## Effective hole mass and band gap for a set of crystals of space group R3m

VASP was used to compute the effective hole mass and band gap of 21 crystals of space group R3m with PBE. The table collects the results. Unlike the other values, the mean atomic mass is fixed by the formula alone.

```
crystal      hole mass (mₑ)  mean atomic mass (u)  band gap (eV)
LiBS2                 0.793                 20.47           1.06
Si3SnC4               0.556                 31.38           0.58
YSc2InN4              0.420                 43.71           0.78
Al3In2P5              0.285                 46.55           1.38
Zn7SeS6               0.424                 52.07           1.46
Al3Ga4As4P3           0.177                 53.75           0.95
Mg3Zn4Se5S2           0.395                 56.67           1.45
Zn2Cd3S5              0.376                 62.83           1.18
Mg2Zn3Se5             0.338                 63.96           1.46
Ga7As5P2              0.080                 66.04           0.45
ScGaAs2               0.283                 66.13           0.71
TaCu3SeS3             0.781                 68.34           1.82
Al3In2As5             0.119                 68.52           0.53
Sr2IBrCl2             1.562                 75.49           4.24
CaZnAsI               0.192                 76.82           1.07
Al6InSb7              0.176                 80.65           0.70
ScAuSeS               0.242                 88.24           0.77
KAgIBr                0.870                 88.44           2.12
HfSeS                 0.337                 96.51           0.34
Zn6HgTe7              0.178                106.15           0.36
ScTlTeSe              0.222                113.98           0.46
```

In most cases, the crystal with the larger effective hole mass also has the larger band gap. Not every crystal fits. Si3SnC4 has a larger effective hole mass than Al3In2P5, 0.556 mₑ against 0.285 mₑ. Yet its band gap is smaller, 0.58 eV against 1.38 eV. The 3 crystals that contain iodine have a mean effective hole mass of 0.875 mₑ. The others average 0.343 mₑ. At the top for effective hole mass stands Sr2IBrCl2, with 1.562 mₑ. At the bottom stands Ga7As5P2, with 0.080 mₑ.